The table lists volume per atom and formation energy for 14 crystals of two elements, calculated with SevenNet-0 in SevenNet 0.13.0. The mean atomic mass is derived from the formula alone.

| crystal | structure | volume per atom (Å³) | formation energy (eV/atom) | mean atomic mass (u) |
|---|---|---|---|---|
| Y2O3 | C2/m | 14.1 | -3.54 | 45.2 |
| Ga2O3 | Cmcm | 9.6 | -1.63 | 37.5 |
| ScB2 | P6/mmm | 10.1 | -0.88 | 22.2 |
| CuO | P4_2/mmc | 11.1 | -0.61 | 39.8 |
| Ni2Ge | P6_3/mmc | 11.9 | -0.29 | 63.3 |
| CaNi5 | P6/mmm | 13.6 | -0.12 | 55.6 |
| InAu2 | P6_3/mmc | 19.7 | -0.12 | 169.6 |
| SnAs | rock salt | 24.7 | -0.09 | 96.8 |
| Cu3S4 | Fd-3m | 16.6 | -0.05 | 45.6 |
| InNi2 | P6_3/mmc | 14.0 | -0.05 | 77.4 |
| NiMo | WC type | 13.4 | 0.01 | 77.3 |
| PbBi | R-3m | 31.8 | 0.03 | 208.1 |
| RhRu | CsCl type | 14.0 | 0.13 | 102.0 |
| Au4Ru | R-3m | 17.1 | 0.22 | 177.8 |

The highest formation energy belongs to Au4Ru (0.22 eV/atom), the lowest to Y2O3 (-3.54 eV/atom). The mean atomic mass is mostly higher where the formation energy is higher. NiMo and InAu2 break the pattern. The formation energy of NiMo is higher (0.01 eV/atom against -0.12 eV/atom), but its mean atomic mass is lower (77.3 u against 169.6 u). The 3 crystals that contain oxygen have a mean formation energy of -1.93 eV/atom. The others average -0.11 eV/atom.